# Computed defect formation energy, outward shift of the neighbours and maximum shift of a host atom of point defects in crystals that contain silicon

The defect formation energy, outward shift of the neighbours and maximum shift of a host atom of 15 point defects in crystals that contain silicon were determined by PBE calculations in the unnamed code and are presented below.

<table>
<tr><th>crystal</th><th>crystal structure</th><th>defect</th><th>defect formation energy (eV)</th><th>mean outward shift of neighbours (Å)</th><th>max. shift of a host atom (Å)</th></tr>
<tr><td>SiGe2Pb</td><td>P3m1</td><td>Ge vacancy (next to 1 Pb and 3 Si), cell of 31 atoms</td><td>0.5</td><td>-0.518</td><td>2.1</td></tr>
<tr><td>SiO2</td><td>P3_221</td><td>O vacancy, cell of 26 atoms</td><td>5.3</td><td>-0.327</td><td>0.7</td></tr>
<tr><td>Si2GeSnC2</td><td>P3m1</td><td>Sn vacancy, cell of 23 atoms</td><td>3.6</td><td>0.045</td><td>0.5</td></tr>
<tr><td>Si3Sn</td><td>P-4m2</td><td>Si vacancy (next to 2 Si and 2 Sn), cell of 31 atoms</td><td>2.0</td><td>-0.183</td><td>0.5</td></tr>
<tr><td>ZrHfSi2O8</td><td>Pm</td><td>O vacancy (site 4 of 8), cell of 23 atoms</td><td>5.6</td><td>0.088</td><td>0.4</td></tr>
<tr><td>NiPtSiGe</td><td>Pm</td><td>Ni-on-Ge antisite (8-fold site), cell of 32 atoms</td><td>0.9</td><td>-0.040</td><td>0.3</td></tr>
<tr><td>Si7Ge6Sn</td><td>R3m</td><td>Si vacancy (site 7 of 7), cell of 41 atoms</td><td>2.4</td><td>-0.252</td><td>0.3</td></tr>
<tr><td>SiGe4Sn3</td><td>Cm</td><td>Sn-on-Si antisite, cell of 32 atoms</td><td>0.0</td><td>0.169</td><td>0.2</td></tr>
<tr><td>Ni5Pt3Si8</td><td>Cm</td><td>Ni vacancy (site 4 of 4), cell of 31 atoms</td><td>1.5</td><td>-0.049</td><td>0.2</td></tr>
<tr><td>Si3Ge2</td><td>Imm2</td><td>Si vacancy (site 3 of 6), cell of 29 atoms</td><td>3.1</td><td>-0.143</td><td>0.2</td></tr>
<tr><td>Si5Ge4Sn</td><td>Imm2</td><td>Si-on-Sn antisite, cell of 50 atoms</td><td>-0.4</td><td>-0.183</td><td>0.2</td></tr>
<tr><td>ZrTaIr2Si2</td><td>Pmn2_1</td><td>Ir vacancy (site 2 of 2), cell of 23 atoms</td><td>2.9</td><td>-0.111</td><td>0.2</td></tr>
<tr><td>Ti2SiGe</td><td>P2/m</td><td>Ti vacancy, cell of 23 atoms</td><td>1.8</td><td>-0.034</td><td>0.1</td></tr>
<tr><td>TaW3Si7Ge</td><td>Cm</td><td>Si vacancy (site 6 of 7), cell of 35 atoms</td><td>2.8</td><td>0.000</td><td>0.1</td></tr>
<tr><td>VWMoSi6</td><td>Fmm2</td><td>Si vacancy (next to 1 Mo, 5 Si, 3 V and 1 W), cell of 26 atoms</td><td>3.0</td><td>0.000</td><td>0.1</td></tr>
</table>

Within this table, no clear relation between the outward shift of the neighbours and the defect formation energy is apparent. Of all entries, the O vacancy in ZrHfSi2O8 shows the highest defect formation energy, 5.6 eV, whereas the defect formation energy of the Si-on-Sn antisite in Si5Ge4Sn, -0.4 eV, is the lowest. All defects are neutral, and their energies refer to the exchange of atoms with the pure elements.